# Calculated mean nearest-neighbour distance and density across crystals that contain oxygen

We run UPET 0.3.1 with PET-OMat-S on 11 crystals that contain oxygen and report their calculated mean nearest-neighbour distance and density in the table. The mean atomic mass does not come from the calculations but follows from the formula.

```
crystal,mean atomic mass (u),mean nearest-neighbour distance (Å),density (g/cm³)
BiO2 (P4_2/mnm),80,2.26,8.34
Ba2ZrO4 (I4/mmm),61,2.28,5.87
LiTiSnBiO6 (R3),48,2.03,6.43
La2ZnSiO6 (P4/mmm),47,2.01,6.72
HfTiNbVO8 (Pmmm),42,2.00,5.90
Cu2GeO4 (I-42m),38,1.84,5.05
Li2GaInO4 (C2/m),33,2.07,5.26
MgZnO2 (Pmc2_1),30,1.99,4.10
SiCO4 (P6_3),17,1.42,2.44
Li12Sc4SO11 (Amm2),17,1.97,2.31
CO2 (P4_12_12),15,1.38,3.12
```

The mean nearest-neighbour distance reaches its maximum for Ba2ZrO4 (2.28 Å) and its minimum for CO2 (1.38 Å). Crystals with a higher mean atomic mass mostly have a larger mean nearest-neighbour distance as well. An exception is La2ZnSiO6, whose mean atomic mass of 47 u is higher than that of Li2GaInO4 (33 u), while its mean nearest-neighbour distance, 2.01 Å, is smaller than that of Li2GaInO4, 2.07 Å. The tendency also fails for Cu2GeO4 and MgZnO2. Here Cu2GeO4 reaches 38 u in mean atomic mass against 30 u for MgZnO2, so its mean atomic mass is higher, yet its mean nearest-neighbour distance is smaller, with 1.84 Å against 1.99 Å.